The calculations used r2SCAN+D3(BJ) in VASP and cover 8 crystals of space group R3m. For each, the table gives the minimum direct gap, Poisson's ratio, Young's modulus and volume per atom.

| crystal | minimum direct gap (eV) | Poisson's ratio | Young's modulus (GPa) | volume per atom (Å³) |
|---|---|---|---|---|
| WS2 | 1.98 | 0.22 | 106.75 | 18.0 |
| BiSbS3 | 0.78 | 0.25 | 55.35 | 25.1 |
| BiSbSe3 | 0.38 | 0.24 | 53.93 | 28.0 |
| BiSbTe3 | 0.47 | 0.23 | 49.01 | 33.8 |
| AlSe | 2.70 | 0.25 | 46.57 | 24.9 |
| Al2TeSe | 1.82 | 0.24 | 41.53 | 28.0 |
| TeCO | 3.28 | 0.25 | 12.00 | 27.0 |
| SeCO | 4.43 | 0.25 | 11.22 | 22.7 |

There is a tendency for the volume per atom to be smaller where the minimum direct gap is larger. A departure from this pattern appears for TeCO and WS2. The minimum direct gap is larger for TeCO (3.28 eV) than for WS2 (1.98 eV), yet the volume per atom is larger for TeCO (27.0 Å³) than for WS2 (18.0 Å³).

Along BiSbS3 0.78 eV, BiSbSe3 0.38 eV, BiSbTe3 0.47 eV, where only one element changes down a group, the minimum direct gap goes up at some steps and down at others. The 3 crystals that contain antimony have a mean minimum direct gap of 0.54 eV, compared with 2.84 eV for the others. Of all crystals listed, SeCO has the largest minimum direct gap (4.43 eV), while BiSbSe3 has the smallest minimum direct gap (0.38 eV).